**Band gaps for a set of crystals of space group R3m that contain selenium**

We consider here 9 crystals of space group R3m that contain selenium, whose band gaps were computed with PBE in FLEUR MaX-R8.1 and are listed in the table that follows. Before these calculations, the structures were relaxed using r2SCAN. It should be borne in mind that the mean atomic mass follows from the formula rather than from the calculations.

```
crystal	band gap (eV)	mean atomic mass (u)
AuBiTeSe	0.00	153.1
Tl3AsSe3	0.76	132.1
AuSbTeSe	0.00	131.3
InAuTeSe	0.00	129.6
Lu3AsSe3	0.72	119.5
HgCdSe2	0.00	117.7
Cd2TeSe	0.21	107.8
Zn2TeSe	0.57	84.3
KNbSe3	0.17	73.8
```

Knowing the mean atomic mass of a crystal in this set would tell one little about its band gap. Those crystals that contain gold, 3 in number, average 0.00 eV in band gap, whereas the rest average 0.40 eV. A similar mean atomic mass does not guarantee a similar band gap: Tl3AsSe3 (132.1 u) and InAuTeSe (129.6 u) have band gaps of 0.76 eV and 0.00 eV respectively.